**Calculated Fermi velocities of crystals of space group R-3m**

Calculations with WC in FLEUR MaX-R8.1 were carried out for 10 crystals of space group R-3m. The table gives the resulting Fermi velocities. The structures used here are those obtained from a relaxation with LDA. The mean atomic mass is not a product of the calculations. It is fixed by the chemical formula.

| crystal | mean Fermi velocity (×10⁵ m/s) | mean atomic mass (u) |
|---|---|---|
| ZnCu3 | 10.4 | 64 |
| Fe3Pt | 4.0 | 91 |
| FeNi | 3.3 | 57 |
| NiCu | 3.6 | 61 |
| W2N | 4.1 | 127 |
| Fe3Co | 3.6 | 57 |
| Fe3Pd | 3.7 | 68 |
| Mo2N | 4.2 | 69 |
| MnNi | 2.9 | 57 |
| Ta2N | 4.3 | 125 |

Of the crystals in the table, ZnCu3 has the highest Fermi velocity (10.4 ×10⁵ m/s) and MnNi the lowest (2.9 ×10⁵ m/s). On the whole, the mean atomic mass is higher where the Fermi velocity is higher, though the tendency is not strict. ZnCu3 and Fe3Pt run against this tendency. ZnCu3 has the higher Fermi velocity of the two (10.4 ×10⁵ m/s against 4.0 ×10⁵ m/s), yet its mean atomic mass is lower (64 u against 91 u).